The maximum atomic spin moments of crystals that contain oxygen

The table lists the maximum atomic spin moments of 13 crystals that contain oxygen, calculated with LDA in VASP 6.6.1. Before these calculations, the structures had been relaxed using PBE. Unlike the other columns, the mean atomic mass derives from the formula rather than from the calculations.

```
crystal             mean atomic mass (u)  max. spin moment of an atom (μB)
Ti3VO8 (C222)                      26.88                               0.8
Li2Mn3NiO8 (R-3m)                  26.10                               2.6
VAlCu4O8 (P2/m)                    32.86                               0.0
TaNb2VO8 (P2/m)                    45.47                               1.8
FePO4 (P3_121)                     25.14                               3.9
Ba2NbRuO6 (Fm-3m)                  56.46                               0.7
VO2 (Pnma)                         27.65                               0.8
CeTeO (P3m1)                       94.57                               0.1
VMnO4 (P2_1/c)                     28.31                               2.7
Li2Mn3CoO8 (R-3m)                  26.12                               2.5
Cr3SiO8 (Pmmm)                     26.01                               2.0
TiRuPb2O6 (P4/mmm)                 65.93                               0.0
V2ZnO4 (I4_1/amd)                  33.04                               1.5
```

Of the entries, 3 contain manganese. Their maximum atomic spin moment averages 2.6 μB, against 1.2 μB for the others. Where the maximum atomic spin moment is larger, the mean atomic mass is usually lower.

One departure from the trend concerns VMnO4 and Cr3SiO8. The maximum atomic spin moment is 2.7 μB for VMnO4 and 2.0 μB for Cr3SiO8, while the mean atomic mass is 28.31 u and 26.01 u respectively, so the mean atomic mass of VMnO4 is higher. Likewise, TaNb2VO8 and Ti3VO8 do not follow the pattern. With 1.8 μB, TaNb2VO8 has the larger maximum atomic spin moment of the two, compared with 0.8 μB for Ti3VO8, yet the mean atomic mass of TaNb2VO8 (45.47 u) is higher than that of Ti3VO8 (26.88 u).